Computed maximum lasting d-shell moment and quasiparticle mass enhancement of crystals that contain boron

This file holds maximum lasting d-shell moment and quasiparticle mass enhancement for 8 crystals that contain boron. The values come from PBEsol+DMFT calculations run in w2dynamics. Before these calculations, all structures had been relaxed with PBEsol. The DMFT results are for the paramagnetic state at 600 K.

| crystal | max. lasting moment of a d shell (μB) | mass enhancement |
|---|---|---|
| Fe5B2 (C2/c) | 1.18 | 2.258 |
| MnCrB2 (I-4m2) | 1.04 | 2.261 |
| CrB (I4_1/amd) | 0.16 | 1.229 |
| CrB2 (P6/mmm) | 0.82 | 2.000 |
| MnFeB (P4/nbm) | 0.72 | 1.790 |
| Mn5B2 (C2/c) | 0.86 | 1.832 |
| Co5B2 (C2/c) | 0.51 | 1.802 |
| MnFeB (P4/mbm) | 0.65 | 1.771 |

Fe5B2 has the largest maximum lasting d-shell moment in the table, 1.18 μB. CrB has the smallest maximum lasting d-shell moment, 0.16 μB. As a rule of thumb, a larger quasiparticle mass enhancement comes with a larger maximum lasting d-shell moment in this table. Some crystals do not follow it. MnCrB2 is an exception. Its quasiparticle mass enhancement is larger than that of Fe5B2 (2.261 against 2.258). Yet its maximum lasting d-shell moment is smaller: 1.04 μB against 1.18 μB.